Below you'll find 11 point defects in crystals that contain gallium with their density of states near the Fermi level, change in volume per atom and distance to the site's neighbours. These are calculated values. The method was PBEsol, run in the unnamed plane-wave code.

```
crystal,crystal structure,defect,DOS within 0.4 eV of the Fermi level (states/eV per atom),change in volume (%),mean distance to neighbours (Å)
ZrTi2Ga4,I4/mmm,"Ta-doped, cell of 28 atoms",0.6,-1.183,2.73
Ga7Pt3,Im-3m,"Si-doped, cell of 40 atoms",0.2,-0.295,2.51
GaNiPdAs,Pmn2_1,"Pt-doped, cell of 32 atoms",0.3,0.194,2.66
GaPt5P,P4/mmm,"Cd-doped, cell of 28 atoms",0.3,0.951,2.83
GaBSb2,P3m1,"Si-doped, cell of 72 atoms",0.1,1.214,2.64
BaGa2,P4/nmm,"Sn-doped, cell of 24 atoms",0.3,1.521,2.87
MnGaCu2Te4,I-4,"Sn-doped, cell of 32 atoms",0.3,1.657,2.80
GaInSb2,Cm,"Pb-doped, cell of 32 atoms",0.4,1.871,3.14
AlGaPN,R3m,"Ge-doped, cell of 28 atoms",0.1,2.082,2.45
ZnGaAu,P-62m,"In-doped, cell of 27 atoms",0.3,2.451,2.78
AlGa4P2N3,R3m,"Si-doped, cell of 30 atoms",0.1,4.069,2.34
```

- The distance to the site's neighbours ranges from 2.34 Å for Si-doped AlGa4P2N3 to 3.14 Å for Pb-doped GaInSb2.
- Crystals with a larger distance to the site's neighbours mostly have a higher density of states near the Fermi level as well. It is a tendency, not a strict rule.
- Compare Sn-doped BaGa2 with Ta-doped ZrTi2Ga4. Sn-doped BaGa2 has the larger distance to the site's neighbours of the two, 2.87 Å against 2.73 Å. Its density of states near the Fermi level is still lower, 0.3 states/eV per atom against 0.6 states/eV per atom.